For 7 crystals of space group P1 that contain selenium, I calculated volume per atom, density and band gap with rVV10 in the unnamed plane-wave code, and the table collects them.

```
crystal    volume per atom (Å³)  density (g/cm³)  band gap (eV)
In2TeSe                   30.97              5.8           0.36
SnTeSe                    29.55              6.1           0.00
AlIn3Se4                  27.42              5.2           0.94
Al3InSe4                  26.87              4.0           1.33
ZrSeS                     24.69              4.5           0.50
Ge2SeS                    23.68              4.5           1.09
TaMo4Se10                 21.44              7.0           0.00
```

There is a tendency for band gap and density to move in opposite directions: where the band gap is larger, the density is usually lower. Compare AlIn3Se4 with ZrSeS: AlIn3Se4 has the larger band gap, 0.94 eV against 0.50 eV, while its density of 5.2 g/cm³ is higher than the 4.5 g/cm³ of ZrSeS. TaMo4Se10 has the highest density here (7.0 g/cm³), and Al3InSe4 the lowest (4.0 g/cm³).